In this section we turn to 6 crystals that contain tantalum, whose net spin moment per atom and density of states near the Fermi level were calculated with LDA (VWN) using FLEUR and are set out in the table below. Before these calculations were made, the structures had been relaxed with a different method, PBEsol.

```
crystal      structure  net moment per atom (μB)  DOS within 0.2 eV of the Fermi level (states/eV per atom)
Ta4Cr2N3          C2/m                      0.10                                                      0.750
TaCoNiRu          Pmmm                      0.16                                                      0.997
Ta2CrC3          P-3m1                      0.24                                                      0.501
TaCo           WC type                      0.30                                                      1.534
TaCoNiRu         F-43m                      0.47                                                      1.026
TiTaSi    half-Heusler                      0.66                                                      1.530
```

The density of states near the Fermi level and the net spin moment per atom tend to go together: where the density of states near the Fermi level is higher, the net spin moment per atom is mostly larger as well. Compare Ta4Cr2N3 and Ta2CrC3. Although the density of states near the Fermi level of Ta4Cr2N3 is higher (0.750 states/eV per atom against 0.501 states/eV per atom), its net spin moment per atom (0.10 μB) is smaller than the 0.24 μB of Ta2CrC3. TaCo and TiTaSi have nearly the same density of states near the Fermi level, 1.534 states/eV per atom and 1.530 states/eV per atom, but their net spin moments per atom differ clearly, at 0.30 μB and 0.66 μB. The densities of states near the Fermi level range from 0.501 states/eV per atom for Ta2CrC3 up to 1.534 states/eV per atom for TaCo.